Below are lattice parameter a, Fermi velocity and density of states at the Fermi level for 6 crystals of the CdI2 type that contain tellurium. The values come from rVV10 calculations run in VASP 6.6.1.

```json
[
  {"crystal": "ZrTe2", "a (Å)": 4.0229, "mean Fermi velocity (×10⁵ m/s)": 3.95, "DOS at the Fermi level (states/eV per atom)": 0.31},
  {"crystal": "WTe2", "a (Å)": 3.6015, "mean Fermi velocity (×10⁵ m/s)": 3.47, "DOS at the Fermi level (states/eV per atom)": 0.35},
  {"crystal": "TiTe2", "a (Å)": 3.8305, "mean Fermi velocity (×10⁵ m/s)": 3.67, "DOS at the Fermi level (states/eV per atom)": 0.52},
  {"crystal": "CrTe2", "a (Å)": 3.8775, "mean Fermi velocity (×10⁵ m/s)": 5.12, "DOS at the Fermi level (states/eV per atom)": 0.53},
  {"crystal": "RhTe2", "a (Å)": 3.9974, "mean Fermi velocity (×10⁵ m/s)": 5.56, "DOS at the Fermi level (states/eV per atom)": 0.63},
  {"crystal": "IrTe2", "a (Å)": 4.0249, "mean Fermi velocity (×10⁵ m/s)": 5.12, "DOS at the Fermi level (states/eV per atom)": 0.68}
]
```

0.68 states/eV per atom for IrTe2 is the highest density of states at the Fermi level listed. The lowest is 0.31 states/eV per atom, for ZrTe2. Crystals with a higher Fermi velocity mostly have a higher density of states at the Fermi level as well. ZrTe2 and WTe2 go against this. ZrTe2 has the higher Fermi velocity (3.95 ×10⁵ m/s against 3.47 ×10⁵ m/s), yet its density of states at the Fermi level is lower: 0.31 states/eV per atom against 0.35 states/eV per atom.